Crystals of space group P4/mmm that contain sulfur, maximum zone-centre phonon frequency without LO shift and minimum optical phonon frequency

The numbers in this table are calculated, not measured: maximum zone-centre phonon frequency without LO shift and minimum optical phonon frequency for 9 crystals of space group P4/mmm that contain sulfur, from PET-OMAD-S runs in UPET 0.3.1. The mean atomic mass is not a calculated result. It follows directly from the formula.

```
crystal    mean atomic mass (u)  max. phonon at Γ, no LO shift (cm⁻¹)  min. optical phonon at Γ (cm⁻¹)
Na2Mg3P2S                 26.61                                405.45                             95.4
WSO6                      38.99                                818.12                           -710.5
HfTi2PbS6                 67.38                                423.32                           -201.7
SrCaW2S6                  68.77                                482.61                           -109.5
Cd3SnS4                   73.02                                254.28                             42.0
Hf2SN                    100.76                                441.67                            -58.4
Hf2W2PbS6                102.20                                388.60                            -71.3
HgPbTeS                  141.86                                122.24                            -66.7
Pb2TeS                   143.51                                 96.51                            -74.8
```

WSO6 comes out with the highest maximum zone-centre phonon frequency without LO shift, 818.12 cm⁻¹. The lowest maximum zone-centre phonon frequency without LO shift belongs to Pb2TeS, at 96.51 cm⁻¹. There is a general tendency for a higher mean atomic mass to come with a lower maximum zone-centre phonon frequency without LO shift. SrCaW2S6 and Na2Mg3P2S don't fit this. The mean atomic mass of SrCaW2S6 is higher (68.77 u vs. 26.61 u), but its maximum zone-centre phonon frequency without LO shift of 482.61 cm⁻¹ is higher than the 405.45 cm⁻¹ of Na2Mg3P2S. Among the crystals, 3 contain tungsten. Their mean maximum zone-centre phonon frequency without LO shift is 563.11 cm⁻¹, against 290.58 cm⁻¹ for the remaining ones.

If a frequency in this table is negative, read it as imaginary. An imaginary frequency means the structure, in this form, is not stable.